The following table contains calculated values: the surface energy, mean nearest-neighbour distance, minimum direct gap and electron affinity of 12 films with (110) faces, obtained with PBE in GPAW.

```
crystal       crystal structure    film  surface energy (J/m²)  mean nearest-neighbour distance (Å)  minimum direct gap (eV)  electron affinity (eV)
HgTe(110)           zinc blende  11.7 Å                    0.1                                2.829                     0.41                     4.5
PbS(110)              rock salt   4.3 Å                    0.2                                2.727                     1.92                     3.1
LiCl(110)             rock salt  14.6 Å                    0.3                                2.461                     5.17                     1.6
CdGeAs2(110)              I-42d   4.3 Å                    0.4                                2.447                     0.95                     4.4
CuInS2(110)               I-42d   7.9 Å                    0.4                                2.322                     0.68                     4.4
GeSe2(110)                I-42d   8.5 Å                    0.4                                2.318                     1.52                     4.6
SiS2(110)                 I-42d  11.4 Å                    0.6                                2.108                     2.49                     4.3
InN(110)            zinc blende   3.6 Å                    1.1                                2.066                     1.18                     4.3
HfO2(110)              I4_1/amd   4.2 Å                    1.8                                1.975                     2.76                     2.6
BP(110)             zinc blende   7.9 Å                    2.0                                1.931                     1.14                     5.1
AlN(110)            zinc blende   4.7 Å                    2.3                                1.836                     2.10                     3.6
Al2O3(110)                 C2/m   8.6 Å                    1.8                                1.779                     3.23                     3.3
```

Of the crystals listed, BP(110) has the largest electron affinity, 5.1 eV, and LiCl(110) the smallest, 1.6 eV. In general, a larger minimum direct gap goes together with a smaller electron affinity. An exception is GeSe2(110). Its minimum direct gap of 1.52 eV exceeds the 0.95 eV of CdGeAs2(110), but its electron affinity, 4.6 eV, is larger than that of CdGeAs2(110), 4.4 eV.